Values of effective electron mass and band gap for crystals that contain chlorine

For 9 crystals that contain chlorine, the table gives the effective electron mass and band gap as calculated with LDA in FLEUR. The calculations start from structures relaxed earlier with PBEsol.

| crystal | electron mass (mₑ) | band gap (eV) |
|---|---|---|
| Mg2SbCl (P3m1) | 0.2 | 0.75 |
| AgCl (wurtzite) | 0.2 | 0.89 |
| Cs2Pb2BrCl5 (Cmmm) | 0.3 | 1.83 |
| K4Cl3F (Pm-3m) | 0.5 | 4.73 |
| Cs3RbCl4 (Im-3m) | 0.4 | 4.73 |
| BaCl2 (Pnma) | 0.7 | 4.75 |
| NaCl (rock salt) | 0.4 | 4.78 |
| BaCl2 (fluorite) | 0.4 | 5.27 |
| SrClF (P4/nmm) | 0.5 | 5.58 |

Crystals with a larger band gap tend to have a larger effective electron mass as well. The tendency does not hold for NaCl and K4Cl3F: the band gap of NaCl is larger (4.78 eV against 4.73 eV), but its effective electron mass, 0.4 mₑ, is smaller than that of K4Cl3F, 0.5 mₑ. The band gap hardly separates Cs3RbCl4 from BaCl2 (Pnma), at 4.73 eV and 4.75 eV, while the effective electron mass does, at 0.4 mₑ and 0.7 mₑ. The band gap ranges from 0.75 eV for Mg2SbCl to 5.58 eV for SrClF.